Results for point defects in crystals that contain sulfur, distance to the site's neighbours and change in volume per atom

With PBE in VASP 6.6.1, the distance to the site's neighbours and change in volume per atom were calculated for 14 point defects in crystals that contain sulfur. The results are listed in the table.

| crystal | crystal structure | defect | mean distance to neighbours (Å) | change in volume (%) |
|---|---|---|---|---|
| LiNbS2 | P6_3/mmc | 25% Br | 2.8363 | 5.92 |
| MoSn3S8 | R-3m | 6.25% Br | 2.9647 | 2.81 |
| EuS | rock salt | 6.25% Sb | 3.0442 | 2.67 |
| Ag4SeS | Amm2 | Bi-doped, cell of 24 atoms | 2.9295 | 2.11 |
| Sn4TeSe2S5 | Cm | I-doped, cell of 24 atoms | 3.1182 | 2.10 |
| AlCuS2 | I-42d | Cl-doped, cell of 32 atoms | 2.9510 | 2.07 |
| Zn3CdSe2S2 | P3m1 | 8.33% Al | 2.3503 | 1.57 |
| Zn5Hg3S8 | P3m1 | Tl-doped, cell of 48 atoms | 2.6971 | 0.85 |
| Zn4TeS3 | P-43m | Br-doped, cell of 32 atoms | 2.7124 | 0.22 |
| PdPtS2 | Pmmm | 8.33% P | 2.3006 | 0.14 |
| Co3Sn2S2 | R-3m | 12.5% Sb | 2.7328 | 0.07 |
| Ni3Sn2S2 | R-3m | 12.5% P | 2.1930 | −0.80 |
| AlInS3 | R32 | Ge-doped, cell of 30 atoms | 2.5886 | −0.80 |
| NaYS2 | R-3m | Mg-doped, cell of 28 atoms | 2.6914 | −1.52 |

At the top of the range in distance to the site's neighbours stands I-doped Sn4TeSe2S5, with 3.1182 Å. At the bottom stands Ni3Sn2S2 with 12.5% P, with 2.1930 Å. In most cases, a larger distance to the site's neighbours goes with a larger change in volume per atom. Exceptions may occur. I-doped Sn4TeSe2S5 is an exception. Its distance to the site's neighbours is larger than that of LiNbS2 with 25% Br (3.1182 Å against 2.8363 Å). Yet its change in volume per atom, 2.10 %, is smaller than that of LiNbS2 with 25% Br, 5.92 %. The same kind of deviation is also seen when Co3Sn2S2 with 12.5% Sb is compared with Zn3CdSe2S2 with 8.33% Al. A larger distance to the site's neighbours is computed for Co3Sn2S2 with 12.5% Sb (2.7328 Å against 2.3503 Å). Even so, a smaller change in volume per atom is computed for Co3Sn2S2 with 12.5% Sb (0.07 %) than for Zn3CdSe2S2 with 8.33% Al (1.57 %).